Distance to the site's neighbours and change in volume per atom of point defects in crystals that contain selenium

For 21 point defects in crystals that contain selenium we calculated the distance to the site's neighbours and change in volume per atom with PET-OMAD-S+D3(BJ), using UPET. The results are collected in the table below.

<table>
<tr><th>crystal</th><th>crystal structure</th><th>defect</th><th>mean distance to neighbours (Å)</th><th>change in volume (%)</th></tr>
<tr><td>GaCuSe2</td><td>I-42d</td><td>6.25% Cl</td><td>2.50</td><td>0.4</td></tr>
<tr><td>BiSbTeSe2</td><td>P2/m</td><td>12.5% P</td><td>2.69</td><td>-2.1</td></tr>
<tr><td>MoSeS</td><td>P3m1</td><td>Bi-doped, cell of 36 atoms</td><td>2.85</td><td>1.0</td></tr>
<tr><td>GaInTeSe</td><td>R3m</td><td>14.3% I, −1.5% biaxial strain in the (0001) plane</td><td>2.80</td><td>0.5</td></tr>
<tr><td>Bi2Sb2Te5Se</td><td>R3m</td><td>25% Pb</td><td>3.13</td><td>-0.4</td></tr>
<tr><td>Cd2TeSe</td><td>R3m</td><td>Sb-doped, cell of 28 atoms</td><td>2.69</td><td>-0.1</td></tr>
<tr><td>Bi4Se3</td><td>R-3m</td><td>Sn-doped, cell of 28 atoms</td><td>2.94</td><td>-0.5</td></tr>
<tr><td>Sb2Se3</td><td>R-3m</td><td>I-doped, cell of 35 atoms</td><td>3.15</td><td>1.8</td></tr>
<tr><td>Sb4Te3Se3</td><td>C2/m</td><td>16.7% Cl</td><td>2.93</td><td>0.5</td></tr>
<tr><td>HfSe2</td><td>CdI2 type</td><td>5.56% P, −3% biaxial strain in the (0001) plane</td><td>2.51</td><td>-0.5</td></tr>
<tr><td>Sb2Te2Se</td><td>C2/m</td><td>Bi-doped, cell of 30 atoms</td><td>3.08</td><td>-0.3</td></tr>
<tr><td>MgSnSeS</td><td>R3m</td><td>Cu-doped, cell of 28 atoms</td><td>2.71</td><td>-1.4</td></tr>
<tr><td>WMoSe2S2</td><td>P3m1</td><td>P-doped, cell of 36 atoms</td><td>2.42</td><td>0.0</td></tr>
<tr><td>W4Te3Se5</td><td>Cm</td><td>P-doped, cell of 24 atoms</td><td>2.43</td><td>-1.0</td></tr>
<tr><td>Mo2TeSe3</td><td>P3m1</td><td>Sb-doped, −1.5% biaxial strain in the (0001) plane, cell of 54 atoms</td><td>2.72</td><td>0.2</td></tr>
<tr><td>W2TeSe3</td><td>P3m1</td><td>16.7% Sb</td><td>2.78</td><td>1.6</td></tr>
<tr><td>WMoTe2Se2</td><td>P-6m2</td><td>Bi-doped, cell of 24 atoms</td><td>2.80</td><td>1.9</td></tr>
<tr><td>Sb4Te5Se</td><td>Pm</td><td>20% P</td><td>2.84</td><td>-7.3</td></tr>
<tr><td>BiSbTe2Se</td><td>R3m</td><td>Zn-doped, cell of 35 atoms</td><td>2.78</td><td>-1.6</td></tr>
<tr><td>ZnCdSeS</td><td>R3m</td><td>14.3% Br</td><td>2.72</td><td>2.0</td></tr>
<tr><td>InCuSe2</td><td>I-42d</td><td>Ag-doped, cell of 40 atoms</td><td>2.56</td><td>1.2</td></tr>
</table>

There is no clear connection here between distance to the site's neighbours and change in volume per atom. Group the rows into the 7 crystals that contain antimony and the rest. The first group has a mean distance to the site's neighbours of 2.94 Å, the second a mean of 2.67 Å. Of the crystals listed, I-doped Sb2Se3 has the largest distance to the site's neighbours (3.15 Å) and P-doped WMoSe2S2 has the smallest distance to the site's neighbours (2.42 Å).